# Calculated density and volume per atom for crystals that contain phosphorus

This table holds density and volume per atom for 8 crystals that contain phosphorus, each obtained from PBE calculations run in VASP.

| crystal | structure | density (g/cm³) | volume per atom (Å³) |
|---|---|---|---|
| CdGeSbP | R3m | 5.0 | 28.296 |
| In7As2P5 | R3m | 4.8 | 27.337 |
| Al2In2Sb2AsP | Pmm2 | 4.6 | 28.789 |
| AlIn2AsP2 | Cm | 4.3 | 25.359 |
| Zn3Ge3P4F4 | Imm2 | 3.8 | 19.194 |
| ScAlP2 | R-3m | 3.2 | 17.560 |
| Al2Ga2BP5 | R3m | 3.1 | 19.054 |
| Al2GaBP4 | Cm | 2.9 | 18.265 |

Where the volume per atom is larger, the density is usually higher too. The trend breaks for Al2In2Sb2AsP and CdGeSbP. Although the volume per atom of Al2In2Sb2AsP is larger, at 28.789 Å³ against 28.296 Å³, its density of 4.6 g/cm³ is lower than the 5.0 g/cm³ of CdGeSbP.

To get density, divide the mean atomic mass by the volume per atom. If the mass is in u and the volume in Å³, a factor of 1.6605 gives g/cm³. Of all entries, Al2In2Sb2AsP reaches the largest volume per atom (28.789 Å³), while ScAlP2 has the smallest (17.560 Å³). Averaged over the 3 crystals that contain indium, the volume per atom is 27.162 Å³. The remaining entries average 20.474 Å³. Densities calculated with PBE are usually slightly too low, because the volumes come out slightly larger than measured.